### Calculated density and Debye temperature for crystals of two elements

Each row is one of 15 crystals of two elements. The columns hold the density and Debye temperature. We calculated them in LAMMPS 22 Jul 2025 with EAM.

| crystal | structure | density (g/cm³) | elastic Debye temperature (K) |
|---|---|---|---|
| Al3Ni | Cu3Au type | 4.2 | 555.25 |
| TiMo2 | cubic Laves | 7.6 | 389.13 |
| Fe7Ni | C2/m | 8.1 | 455.08 |
| FeCo4 | I4/mmm | 8.6 | 369.74 |
| CoCu | Cm | 8.9 | 384.41 |
| CuAg | Pmmn | 9.5 | 235.19 |
| Co3Pd | Cmmm | 9.6 | 358.93 |
| CoAg | Cmmm | 9.7 | 290.92 |
| Ni5Pd2 | Immm | 9.8 | 345.46 |
| Co3Pd2 | C2/m | 10.1 | 339.21 |
| NiPd | P3m1 | 10.4 | 313.48 |
| CuPd3 | Cmmm | 11.2 | 292.28 |
| Ta5Mo | Cmmm | 15.8 | 278.19 |
| Pt4W | I4/m | 20.4 | 182.77 |
| TaPt5 | C2/m | 20.6 | 176.03 |

In most cases a higher Debye temperature goes with a lower density. Take Co3Pd2 and CuAg. The Debye temperature of Co3Pd2 is higher, 339.21 K against 235.19 K. But its density is higher, 10.1 g/cm³ against 9.5 g/cm³. TaPt5 has the highest density in the table, at 20.6 g/cm³. Al3Ni has the lowest density, at 4.2 g/cm³.